The data set covers 7 crystals of four elements. Their elastic constant C11, minimum optical phonon frequency, elastic constant C44 and formation energy are computed values, from PET-MAD-S 1.6 calculations run in UPET 0.3.1.

| crystal | C11 (GPa) | min. optical phonon at Γ (cm⁻¹) | C44 (GPa) | formation energy (eV/atom) |
|---|---|---|---|---|
| CsY2AsC (P4mm) | 69.94 | 47 | 7.0 | −0.52 |
| BaPd2CS (P4mm) | 48.22 | 38 | 14.1 | −0.33 |
| Cd2HgSeS2 (I-4m2) | 78.58 | 29 | 19.8 | −0.60 |
| BaSrHgAs2 (P3m1) | 68.79 | 53 | 22.7 | −0.95 |
| HfRuWC (P-6m2) | 413.30 | 38 | 70.8 | −0.30 |
| TaSi8SnC10 (R3m) | 411.88 | 53 | 114.0 | −0.10 |
| Sc2TaNbN4 (P-6m2) | 501.91 | 119 | 184.2 | −1.91 |

Across the set, elastic constant C11 ranges from 48.22 GPa for BaPd2CS to 501.91 GPa for Sc2TaNbN4. In most cases, the entries with a higher elastic constant C44 are also those with a higher elastic constant C11. One counter-example is BaPd2CS, whose elastic constant C44 of 14.1 GPa is higher than the 7.0 GPa of CsY2AsC. Even so, its elastic constant C11 is lower, at 48.22 GPa compared with 69.94 GPa. Calculations of this kind cannot tell whether every crystal listed here can be made. Some are known only as theoretical structures.